**Minimum direct gap, formation energy and volume per atom of crystals that contain oxygen**

Each row of the table is one of 14 crystals that contain oxygen, and the columns give the minimum direct gap, formation energy and volume per atom. All values come from calculations with PBE, run in VASP. The densities here are likely slightly too low, since PBE usually gives volumes slightly larger than measured.

| crystal | structure | minimum direct gap (eV) | formation energy (eV/atom) | volume per atom (Å³) |
|---|---|---|---|---|
| AgPbOF | P4/nmm | 1.0 | -0.96 | 16.03 |
| LaIn2BO6 | R32 | 1.2 | -1.94 | 13.16 |
| ScInO3 | I4/mcm | 1.5 | -1.94 | 13.08 |
| Ta2Sn2Pb4O13 | Imm2 | 1.9 | -1.96 | 14.72 |
| MgZnSi2O6 | Pmc2_1 | 4.4 | -2.31 | 8.48 |
| PbTiO3 | I4/m | 2.4 | -2.34 | 15.27 |
| ScTaPb2O6 | Pmm2 | 2.8 | -2.36 | 14.19 |
| SrMoO4 | I4_1/a | 3.7 | -2.61 | 15.20 |
| AlPO4 | P6_3mc | 5.3 | -2.66 | 17.89 |
| ScNbO4 | Cmc2_1 | 2.9 | -3.00 | 13.06 |
| Ca2LaTaO6 | I4/m | 3.6 | -3.01 | 14.80 |
| LaLuNb2O8 | I-4 | 3.9 | -3.16 | 13.32 |
| LaLuO3 | I4/mcm | 3.0 | -3.47 | 14.65 |
| ZrHfO4 | I4_1md | 3.7 | -3.48 | 12.88 |

The minimum direct gap ranges from 1.0 eV for AgPbOF to 5.3 eV for AlPO4. There is a tendency, with some exceptions, for the minimum direct gap to be smaller in crystals where the formation energy is higher. MgZnSi2O6 and ScNbO4 go against this tendency. The formation energy of MgZnSi2O6 (-2.31 eV/atom) is higher than that of ScNbO4 (-3.00 eV/atom), yet its minimum direct gap (4.4 eV) is larger than the minimum direct gap of ScNbO4 (2.9 eV). Among the crystals, 4 contain lead. Their mean minimum direct gap is 2.0 eV, compared with 3.3 eV for the others. MgZnSi2O6 and PbTiO3 have nearly the same formation energy (-2.31 eV/atom and -2.34 eV/atom), but clearly different values of the minimum direct gap: 4.4 eV and 2.4 eV.